Below are 18 crystals that contain bromine with their band gaps. We computed them with rev-vdW-DF2, using Quantum ESPRESSO. The mean atomic mass was not computed. It is taken from each formula.

| crystal | band gap (eV) | mean atomic mass (u) |
|---|---|---|
| ZrHfBrCl5 (Cm) | 0.0 | 65.9 |
| Ga2SbBr (P-6m2) | 0.0 | 85.3 |
| AlInBrN (R3m) | 0.0 | 58.9 |
| W4PBr (P4mm) | 0.0 | 141.0 |
| WPBr (P-6m2) | 0.0 | 98.2 |
| NbSbBr (P-6m2) | 0.0 | 98.2 |
| In2AsBr (P-6m2) | 0.3 | 96.1 |
| Sn2SbS2Br3 (Cmc2_1) | 0.8 | 82.9 |
| SiPBr (Ima2) | 0.9 | 46.3 |
| GaTlBr2Cl2 (C2/m) | 1.8 | 84.1 |
| SnPbI2Br2 (R3m) | 2.1 | 123.3 |
| InBr3 (P2_1/c) | 2.2 | 88.6 |
| SnBr4 (P2_1/c) | 2.2 | 87.7 |
| InBr3 (C2/m) | 2.2 | 88.6 |
| SrPbBr4 (P4/nmm) | 2.4 | 102.4 |
| GeBr4 (P2_1/c) | 2.6 | 78.4 |
| ZrBr4 (P2/c) | 2.7 | 82.2 |
| HBr (I4mm) | 3.9 | 40.5 |

In this set, the mean atomic mass does not follow the band gap in any clear way. The mean band gap is 0.3 eV for the 3 crystals that contain antimony and 1.6 eV for the rest.